Using SIESTA and PW91, we calculated the density of states near the Fermi level and work function of 12 films that contain cobalt, and the table that follows lists them for each crystal. The crystal structures used here had been relaxed beforehand with PBEsol.

```
crystal,crystal structure,film,DOS within 0.2 eV of the Fermi level (states/eV per atom),work function (eV)
CaZrCo4Si4(010),C2/m,3.8 Å,1.075,4.01
InFeCo2(110),Heusler,8.3 Å,0.913,4.36
Co2MoB4(001),Immm,18.5 Å,0.347,4.80
Al4Co3(001),C2/m,13.5 Å,0.970,4.04
BaCo2As2(101),I4/mmm,11.1 Å,0.810,3.64
CoNiB2(100),C2/m,10.8 Å,0.555,4.79
Sc3CoC4(100),Immm,8.5 Å,0.600,3.37
CoPtSiGe(100),Pmn2_1,5.2 Å,0.574,4.63
CoPtSi2(100),Pmn2_1,6.8 Å,0.557,4.68
Fe2CoRh(110),P4/mmm,8.2 Å,0.690,4.57
Al2CoRu(110),P4/mmm,10.3 Å,0.791,4.65
TiCo(110),–,"8 Å, Ti at the surface",0.852,3.74
```

The work function ranges from 3.37 eV for Sc3CoC4(100) up to 4.80 eV for Co2MoB4(001). If you plot the work function against the density of states near the Fermi level, most points follow a falling trend, so a higher density of states near the Fermi level usually means a smaller work function. Contrary to this tendency, InFeCo2(110) has a higher density of states near the Fermi level than Sc3CoC4(100) (0.913 states/eV per atom against 0.600 states/eV per atom), while its work function is larger (4.36 eV against 3.37 eV).